# Maximum shift of a host atom and outward shift of the neighbours of titanium vacancies

Below, 12 titanium vacancies with their maximum shift of a host atom and outward shift of the neighbours, each value calculated at the GFN1-xTB level in tblite.

```
crystal	crystal structure	defect	max. shift of a host atom (Å)	mean outward shift of neighbours (Å)
TiSeS	–	Ti vacancy, sheet, cell of 35 atoms	0.9	0.290
HfTi3C2N2	Pmmm	Ti vacancy (next to 2 C and 4 N), cell of 31 atoms	0.2	0.147
Ti4MoN5	C2/m	Ti vacancy (site 2 of 2), cell of 29 atoms	0.2	0.125
HfTi3N4	P4/mmm	Ti vacancy (site 1 of 2), cell of 31 atoms	0.2	0.103
ZrTi4N5	I4/m	Ti vacancy, cell of 29 atoms	0.2	0.119
HfTi4N4	I4/m	Ti vacancy, cell of 35 atoms	0.1	0.100
Ti4C3N	R-3m	Ti vacancy (next to 3 C and 3 N), cell of 31 atoms	0.1	0.102
Ti4CN3	Pm-3m	Ti vacancy (next to 6 N), cell of 31 atoms	0.1	0.119
Ti3CN2	C2/m	Ti vacancy (site 3 of 4), cell of 35 atoms	0.1	0.078
Ti8C5	R-3m	Ti vacancy (4-fold site), cell of 25 atoms	0.1	0.071
Ti2CN	R-3m	Ti vacancy (next to 6 C), cell of 31 atoms	0.1	0.069
TiVC2	P4/mmm	Ti vacancy, cell of 31 atoms	0.0	0.008
```

In most cases, the crystal with the larger outward shift of the neighbours also has the larger maximum shift of a host atom. The Ti vacancy in Ti4CN3 and the Ti vacancy in HfTi3N4 do not fit the tendency. The outward shift of the neighbours of the Ti vacancy in Ti4CN3 is larger (0.119 Å against 0.103 Å), while its maximum shift of a host atom is smaller (0.1 Å against 0.2 Å). Of all entries, the Ti vacancy in TiSeS has the largest outward shift of the neighbours, at 0.290 Å. The Ti vacancy in TiVC2 has the smallest, at 0.008 Å.